Here I report calculated band gap and volume per atom for 12 crystals of space group P-4m2 that contain oxygen. All values come from PBEsol calculations carried out in VASP.

| crystal | band gap (eV) | volume per atom (Å³) |
|---|---|---|
| Cs2K3LiTeO2 | 0.630 | 31.91 |
| Hf2GeSnO8 | 3.969 | 27.15 |
| ZrSi3O8 | 4.749 | 20.01 |
| MgZn3O4 | 1.136 | 11.85 |
| Ga2O3 | 0.000 | 11.30 |
| MgCuO2 | 0.000 | 10.59 |
| TiSi3O8 | 4.234 | 18.78 |
| TiGe3O8 | 3.552 | 21.72 |
| CdCoO2 | 0.000 | 13.43 |
| NbSnO4 | 0.000 | 10.71 |
| NiAuO2 | 0.000 | 11.80 |
| Ti3NbO8 | 0.000 | 9.85 |

In general, the volume per atom is larger where the band gap is larger, although the trend is not strict. An exception is found for TiSi3O8 and Cs2K3LiTeO2: the band gap of TiSi3O8 is larger (4.234 eV against 0.630 eV), yet its volume per atom is smaller (18.78 Å³ against 31.91 Å³). At the upper end of the volume per atom values lies Cs2K3LiTeO2 with 31.91 Å³. At the lower end lies Ti3NbO8 with 9.85 Å³.

As is usual for PBEsol, the band gaps reported here are likely smaller than the measured values.